We calculate the band gaps of 11 crystals that contain sulfur with PBE+U, using Elk 10.4.9, and collect the results in the table below. Before these calculations, we relax the crystal structures with PBE. The formula fixes the mean atomic mass, so this column is not a calculated result.

| crystal | mean atomic mass (u) | band gap (eV) |
|---|---|---|
| BeS (zinc blende) | 21 | 3.142 |
| MgS (zinc blende) | 28 | 3.363 |
| ZnS (wurtzite) | 49 | 2.429 |
| ZnS (zinc blende) | 49 | 2.293 |
| Zn2SeS (P-4m2) | 60 | 1.741 |
| CdZnS2 (P-4m2) | 60 | 1.533 |
| Zn3CdSe2S2 (Cmm2) | 66 | 1.364 |
| ZnCdSeS (P3m1) | 72 | 1.254 |
| CdS (zinc blende) | 72 | 1.036 |
| ZnHgS2 (P3m1) | 83 | 0.451 |
| Cd2SeS (P-4m2) | 84 | 0.699 |

The largest value of the band gap belongs to MgS (3.363 eV) and the smallest to ZnHgS2 (0.451 eV). The mean atomic mass and the band gap tend to run in opposite directions: where the mean atomic mass is higher, the band gap is usually smaller. A comparison of MgS and BeS runs against this tendency. MgS has the higher mean atomic mass of the two (28 u against 21 u), while its band gap (3.363 eV) is larger than that of BeS (3.142 eV). For the 5 crystals that contain cadmium, the mean band gap is 1.177 eV, compared with 2.236 eV for the rest.